### Calculated defect formation energy and maximum gap near the Fermi level of point defects in crystals that contain aluminium

Each of the 9 point defects in crystals that contain aluminium below was calculated with PBEsol in Quantum ESPRESSO, and the table gives the resulting defect formation energy and maximum gap near the Fermi level.

| crystal | crystal structure | defect | defect formation energy (eV) | max. gap near the Fermi level (eV) |
|---|---|---|---|---|
| GaAl3N4 | Pmn2_1 | Al-on-Ga antisite, cell of 32 atoms | -1.80 | 3.540 |
| Al3SbAs2 | Imm2 | Sb-on-As antisite, cell of 30 atoms | 0.70 | 0.965 |
| AlGaIn6N8 | P3m1 | He interstitial, cell of 33 atoms | 1.12 | 0.456 |
| Al2GaInO6 | Cm | O interstitial, cell of 31 atoms | 1.91 | 2.640 |
| GaAlP2 | Cm | P vacancy (site 2 of 6), cell of 35 atoms | 3.49 | 0.845 |
| Sc3Al2N5 | C2/m | N vacancy (next to 1 Al and 5 Sc), cell of 29 atoms | 3.83 | 0.295 |
| Al2GaN3 | P-3m1 | N vacancy (next to 3 Al and 3 Ga), cell of 23 atoms | 4.22 | 1.351 |
| AlGa3O6 | R3 | O vacancy (site 2 of 2), cell of 39 atoms | 4.92 | 2.676 |
| AlGaO3 | R32 | Ga vacancy, cell of 39 atoms | 9.03 | 3.756 |

The maximum gap near the Fermi level is largest for the Ga vacancy in AlGaO3 (3.756 eV) and smallest for the N vacancy in Sc3Al2N5 (0.295 eV). The maximum gaps near the Fermi level do not follow the defect formation energies in any clear way in these data. Split by whether they contain oxygen, the crystals give mean maximum gaps near the Fermi level of 3.024 eV (the 3 that do) and 1.242 eV (the rest).

Defect energies are given for neutral defects, with atoms exchanged with the pure elements.